**Films with (0001) faces: mean nearest-neighbour distance and work function**

For a first look at films with (0001) faces, the table shows the mean nearest-neighbour distance and work function of 7 of them, as calculated with LDA in VASP.

```
crystal	crystal structure	film	mean nearest-neighbour distance (Å)	work function (eV)
LaLu2Sc(0001)	–	8 Å, Lu at the surface	3.2272	3.666
Hf(0001)	P6/mmm	13.1 Å	2.8352	3.486
Te(0001)	P3_121	4.0 Å	2.5926	4.317
AlCoW(0001)	P3_112	6.4 Å	2.4321	4.803
NiCu(0001)	–	8 Å, Cu at the surface	2.4188	5.325
Mn3Ga(0001)	P6_3/mmc	8.1 Å	2.3539	5.097
GaP(0001)	R-3m	18.9 Å	2.2916	4.846
```

There is a tendency here: a larger work function usually goes along with a smaller mean nearest-neighbour distance. Here is one case that does not fit: the work function is 5.325 eV for NiCu(0001) and 4.846 eV for GaP(0001), while the mean nearest-neighbour distance is 2.4188 Å for NiCu(0001) and 2.2916 Å for GaP(0001), so NiCu(0001) has the larger mean nearest-neighbour distance of the two. Of all the crystals in the table, LaLu2Sc(0001) has the largest mean nearest-neighbour distance, 3.2272 Å, and GaP(0001) has the smallest, 2.2916 Å.